Table of crystals of space group P3: volume per atom and lattice parameter c

With rigid-ion Morse in LAMMPS, the volume per atom and lattice parameter c were calculated for 8 crystals of space group P3. The results are listed in the table. The mean atomic mass is fixed by the formula. It is not obtained from the calculations.

\begin{tabular}{lrrr}
\hline
crystal & mean atomic mass (u) & volume per atom (Å³) & c (Å) \\
\hline
Si3GeO8 & 23.74 & 17.61 & 8.7323 \\
TiSi3O8 & 21.68 & 17.92 & 8.8424 \\
Si3SnO8 & 27.58 & 18.49 & 9.0891 \\
ZrSi3O8 & 25.29 & 18.91 & 9.2681 \\
Si2GeSnO8 & 31.29 & 19.14 & 9.3135 \\
ZrTiSi2O8 & 26.94 & 20.00 & 9.6565 \\
Ti2GeSnO8 & 34.59 & 23.42 & 9.6674 \\
Zr2SiGeO8 & 34.26 & 25.39 & 9.8078 \\
\hline
\end{tabular}

Sorted by lattice parameter c, the crystals fall in exactly the same order as sorted by volume per atom.